**Crystals that contain scandium: volume per atom and density**

For 13 crystals that contain scandium, the volume per atom and density were calculated with PET-MAD-S 1.6, using UPET 0.3.1. The results are collected in the table that follows. The mean atomic mass in the table is not a result of the calculations. It follows directly from the chemical formula.

```
crystal            volume per atom (Å³)  mean atomic mass (u)  density (g/cm³)
ScAlP2 (P-4m2)                     23.3                  33.5             2.38
Sc3AlN4 (P2_1/m)                   10.5                  27.2             4.29
Sc2Ga3BiN6 (P3m1)                  11.1                  49.3             7.37
ScHfW2Mo2 (Imm2)                   18.2                 130.5            11.90
Sc3AlN4 (P-43m)                    13.4                  27.2             3.38
MgSc (CsCl type)                   23.4                  34.6             2.46
Lu2ScAl9 (P-3m1)                   18.0                  53.1             4.91
ScZn2S3F (P-6m2)                   15.6                  41.6             4.42
ScV2BrN2 (P-6m2)                   12.9                  42.5             5.48
ScAuPb2 (Heusler)                  24.2                 164.1            11.24
Sc2GaInO6 (P-3m1)                  12.2                  37.0             5.06
ScZn4 (I4/mmm)                     15.9                  61.3             6.41
YSc4Al2InN8 (Cm)                   13.9                  34.3             4.10
```

Broadly speaking, density and mean atomic mass increase together in this table. The tendency does not hold everywhere. For Sc3AlN4 (P2_1/m), the density is 4.29 g/cm³, above the 2.46 g/cm³ of MgSc, but the mean atomic mass of Sc3AlN4 (P2_1/m), 27.2 u, is lower than that of MgSc, 34.6 u. The atoms of MgSc are heavier than those of Sc3AlN4 (P2_1/m), yet MgSc is the less dense crystal. The reason is its larger volume per atom, 23.4 Å³ compared with 10.5 Å³. The density ranges from 2.38 g/cm³ for ScAlP2 to 11.90 g/cm³ for ScHfW2Mo2. Separating out the 5 crystals that contain aluminium gives an average density of 3.81 g/cm³ for this group and 6.79 g/cm³ for all others.